A look at crystals that contain lead through their density and band gap

For 10 crystals that contain lead, we calculated the density and band gap with PBE, using the unnamed plane-wave code. The results are collected in the table that follows.

| crystal | structure | density (g/cm³) | band gap (eV) |
|---|---|---|---|
| Pb8H | P-3m1 | 10.6 | 0.00 |
| PbSe | P6_3/mmc | 6.5 | 1.18 |
| CaPb2F6 | C2/m | 6.3 | 4.69 |
| TaPb | CsCl type | 15.2 | 0.00 |
| Pb4As | P6/mmm | 6.5 | 0.00 |
| PbBiCl5 | P1 | 4.1 | 3.23 |
| PbSe | Cmcm | 7.9 | 1.12 |
| PbO2 | P4_2/nmc | 9.7 | 0.00 |
| WPb | rock salt | 14.2 | 0.00 |
| PbO | CsCl type | 11.2 | 0.58 |

The density and the band gap are broadly linked in an inverse way, in that crystals with a higher density mostly show a smaller band gap. Compare PbO and Pb4As: the density is higher for PbO (11.2 g/cm³, against 6.5 g/cm³), while the band gap is larger (0.58 eV, against 0.00 eV).